Notes on mean nearest-neighbour distance, band gap and density in crystals of space group Pca2_1 that contain sulfur

Below are 7 crystals of space group Pca2_1 that contain sulfur with their mean nearest-neighbour distance, band gap and density. All values were calculated in VASP at the PBEsol level.

```
crystal  mean nearest-neighbour distance (Å)  band gap (eV)  density (g/cm³)
PdTeS                                 2.4008            0.0              6.9
PdSeS                                 2.2775            0.0              6.1
PdPtS4                                2.2783            0.0              7.2
CdHgS2                                2.5306            0.3              6.2
ZrS2                                  2.5148            0.8              4.4
IrSbS                                 2.4405            0.9             10.5
HfS2                                  2.5003            1.0              7.1
```

IrSbS has the highest density, at 10.5 g/cm³. ZrS2 has the lowest, at 4.4 g/cm³. The density does not follow the band gap in any obvious way across these crystals.